The table below gives the c-axis Drude plasma energy, formation energy, Fermi velocity and c-axis product of resistivity and mean free path of 14 crystals that contain silver. All values were calculated with PBEsol in VASP 6.6.1.

| crystal | structure | c-axis Drude plasma energy (eV) | formation energy (eV/atom) | mean Fermi velocity (×10⁵ m/s) | c-axis product of resistivity and mean free path (×10⁻¹⁶ Ω m²) |
|---|---|---|---|---|---|
| TiAlAgRu | I-4m2 | 3.7 | −0.2843 | 3.399 | 18.154 |
| AgPdSnSb | P3m1 | 5.1 | −0.2645 | 8.554 | 16.876 |
| TiGaAgRu | I-4m2 | 4.1 | −0.2435 | 3.714 | 16.484 |
| Ti3Ag | I4/mmm | 2.8 | 0.0573 | 2.010 | 15.552 |
| CoAg | P3m1 | 5.5 | 0.2622 | 4.652 | 14.094 |
| AlCoAg | I4mm | 4.6 | −0.1033 | 4.258 | 12.218 |
| Ag2AuSb | P-3m1 | 6.8 | 0.1020 | 9.911 | 12.084 |
| Cu2AgIr | P3m1 | 5.6 | 0.1742 | 4.931 | 12.022 |
| Co2NiAg | R3m | 5.4 | 0.2230 | 3.184 | 11.639 |
| AlNiAg | I4mm | 5.9 | −0.2642 | 7.308 | 11.577 |
| NiAg2 | I4/mmm | 5.4 | 0.1790 | 4.640 | 11.064 |
| CoCu2Ag | R-3m | 6.3 | 0.2079 | 4.151 | 9.974 |
| InCuAg2 | P4/mmm | 8.3 | 0.0153 | 11.542 | 9.384 |
| Cu2AgIr | P4/mmm | 6.0 | 0.1742 | 5.042 | 7.811 |

The highest Fermi velocity in the table belongs to InCuAg2, at 11.542 ×10⁵ m/s. The lowest belongs to Ti3Ag, at 2.010 ×10⁵ m/s. On the whole, a higher c-axis Drude plasma energy goes together with a higher Fermi velocity in this table. One exception is CoCu2Ag. Its c-axis Drude plasma energy is higher than that of AgPdSnSb (6.3 eV against 5.1 eV), and still its Fermi velocity, at 4.151 ×10⁵ m/s, is lower than that of AgPdSnSb, at 8.554 ×10⁵ m/s.